# Density, formation energy and volume per atom across crystals that contain arsenic

We collect here the density, formation energy and volume per atom of 9 crystals that contain arsenic. r2SCAN+D3(BJ)-ATM calculations in the unnamed code provide every value.

| crystal | density (g/cm³) | formation energy (eV/atom) | volume per atom (Å³) |
|---|---|---|---|
| NbSiAs (P4/nmm) | 6.77 | −0.685 | 16.016 |
| In2CuAsTe2 (I-4m2) | 5.88 | −0.350 | 29.341 |
| In5SbAs4 (Imm2) | 5.62 | −0.333 | 29.406 |
| Ga5SbAs4 (Imm2) | 5.42 | −0.384 | 23.610 |
| AlGaIn4As6 (Cm) | 5.32 | −0.417 | 26.137 |
| Al2Ga2InAs5 (Imm2) | 4.80 | −0.484 | 23.606 |
| Zn3Al3SbAs2Se3 (Cm) | 4.61 | −0.647 | 23.589 |
| Al5SbAs4 (Imm2) | 3.88 | −0.517 | 23.824 |
| Al3As2P (Cmc2_1) | 3.32 | −0.643 | 21.843 |

On the whole, the volume per atom grows with the formation energy: where the formation energy is higher, the volume per atom is mostly larger too. One exception involves Ga5SbAs4 and AlGaIn4As6. Although Ga5SbAs4 has the higher formation energy, with −0.384 eV/atom against −0.417 eV/atom, its volume per atom of 23.610 Å³ is smaller than that of AlGaIn4As6, 26.137 Å³. Averaged over the 4 crystals that contain indium, the formation energy comes to −0.396 eV/atom, compared with −0.575 eV/atom for the rest.